Table of formation energy, maximum atomic spin moment and density of states near the Fermi level for crystals of space group Fm-3m that contain fluorine

This table holds calculated formation energy, maximum atomic spin moment and density of states near the Fermi level for 11 crystals of space group Fm-3m that contain fluorine. I ran the calculations in GPAW at the PBEsol level. I did not calculate the mean atomic mass. It follows directly from the formula of each crystal.

```
crystal    mean atomic mass (u)  formation energy (eV/atom)  max. spin moment of an atom (μB)  DOS within 0.2 eV of the Fermi level (states/eV per atom)
Rb2HgMoF6                 58.15                       -2.27                              1.64                                                      0.763
Na2MnAgF6                 32.28                       -2.10                              3.70                                                      0.184
HfTiF6                    42.54                       -3.36                              1.34                                                      0.681
Cs2NaMnF6                 45.77                       -2.67                              3.59                                                      0.491
Rb2KVF6                   37.50                       -2.85                              1.80                                                      0.755
K2AgRuF6                  40.11                       -1.92                              0.82                                                      0.761
K3CoF6                    29.02                       -2.38                              3.11                                                      0.754
KNa2VF6                   25.00                       -2.64                              1.80                                                      0.748
Cs2MnTlF6                 63.91                       -2.45                              3.64                                                      0.342
Cs2MnAgF6                 54.26                       -2.30                              3.65                                                      0.236
VInTl2F6                  68.85                       -2.09                              1.79                                                      0.745
```

No crystal here has a maximum atomic spin moment above that of Na2MnAgF6 (3.70 μB) or below that of K2AgRuF6 (0.82 μB). Crystals with a larger maximum atomic spin moment mostly have a lower density of states near the Fermi level. I note Rb2KVF6 and HfTiF6 as one departure from the rule. The maximum atomic spin moment of Rb2KVF6 (1.80 μB) is larger than that of HfTiF6 (1.34 μB), and still its density of states near the Fermi level, 0.755 states/eV per atom, is higher than 0.681 states/eV per atom. For the crystals that contain manganese, 4 in all, the maximum atomic spin moment averages 3.65 μB, while the others average 1.76 μB.

Whether all of these crystals can actually be made is not settled by calculations like these, and some exist only on paper.